Crystals that contain oxygen: density of states near the Fermi level and Fermi velocity

Calculated density of states near the Fermi level and Fermi velocity are given for 15 crystals that contain oxygen. The calculations used r2SCAN and were run in GPAW 26.7.0. The crystal structures had been relaxed with PBE before these calculations. Unlike the other columns, the mean atomic mass is obtained from the formula and not computed.

```
crystal          DOS within 0.2 eV of the Fermi level (states/eV per atom)  mean Fermi velocity (×10⁵ m/s)  mean atomic mass (u)
CsO2 (I4/mmm)                                                         2.25                           0.830                  55.0
NbWCO (P3m1)                                                          0.81                           2.029                  76.2
TaWCO (P3m1)                                                          0.77                           2.047                  98.2
CuO (P4_2/mmc)                                                        0.55                           2.981                  39.8
Mn2TeO (P3m1)                                                         0.46                           3.493                  63.4
InAgSO (P3m1)                                                         0.39                           2.811                  67.7
WMoCO (P3m1)                                                          0.36                           3.008                  77.0
InCuO2 (P4mm)                                                         0.36                           5.019                  52.6
CuScO2 (P4/mmm)                                                       0.30                           5.121                  35.1
MnO2 (fluorite)                                                       0.30                           3.458                  29.0
CuAgO2 (C2/m)                                                         0.25                           1.840                  50.9
Cd2TeO (P3m1)                                                         0.23                           3.556                  92.1
NaInO (P4/mmm)                                                        0.20                           5.845                  51.3
CdCuO2 (P4/mmm)                                                       0.19                           6.401                  52.0
CaCuO2 (P4/mmm)                                                       0.17                           6.798                  33.9
```

There is a tendency for the density of states near the Fermi level to be lower in crystals whose Fermi velocity is higher, with some exceptions. Mn2TeO and CuAgO2 do not follow this tendency. Mn2TeO has the higher Fermi velocity (3.493 ×10⁵ m/s against 1.840 ×10⁵ m/s), but its density of states near the Fermi level (0.46 states/eV per atom) is higher than that of CuAgO2 (0.25 states/eV per atom).